For 14 crystals of two elements, density of states near the Fermi level and Fermi velocity were calculated with revPBE, using Quantum ESPRESSO. Before these calculations, each structure was relaxed with PBE. The atomic mass column is taken from the chemical formula alone.

```
crystal     structure  DOS within 0.2 eV of the Fermi level (states/eV per atom)  mean Fermi velocity (×10⁵ m/s)  mean atomic mass (u)
NaS       zinc blende                                                       3.06                            1.13                  27.5
NaS          P6_3/mmc                                                       2.05                            1.21                  27.5
Mn3Ge      Cu3Au type                                                       1.21                            1.76                  59.4
TiS         NiAs type                                                       0.62                            2.67                  40.0
Fe3Ge      Cu3Au type                                                       0.76                            2.86                  60.0
TiAu3          I4/mmm                                                       0.81                            3.38                 159.7
NaS         CsCl type                                                       0.94                            4.73                  27.5
IrRu             R-3m                                                       0.93                            6.78                 146.6
AlNi        CsCl type                                                       0.42                            7.27                  42.8
InNi        CsCl type                                                       0.48                            7.39                  86.8
YC2            I4/mmm                                                       0.26                            9.18                  37.6
TaC         rock salt                                                       0.32                            9.46                  96.5
Ag3Ge      Cu3Au type                                                       0.34                           10.05                  99.1
In2Pt    antifluorite                                                       0.40                           11.04                 141.6
```

The Fermi velocity and the density of states near the Fermi level tend to move in opposite directions: a higher Fermi velocity mostly comes with a lower density of states near the Fermi level. Compare NaS (CsCl type) and TiS: the Fermi velocity is higher for NaS (CsCl type) (4.73 ×10⁵ m/s, against 2.67 ×10⁵ m/s), but the density of states near the Fermi level is higher (0.94 states/eV per atom, against 0.62 states/eV per atom).

The tendency also fails for In2Pt and YC2. With 11.04 ×10⁵ m/s against 9.18 ×10⁵ m/s, In2Pt has the higher Fermi velocity, while its density of states near the Fermi level is higher: 0.40 states/eV per atom against 0.26 states/eV per atom. The highest Fermi velocity belongs to In2Pt (11.04 ×10⁵ m/s), the lowest to NaS (zinc blende) (1.13 ×10⁵ m/s).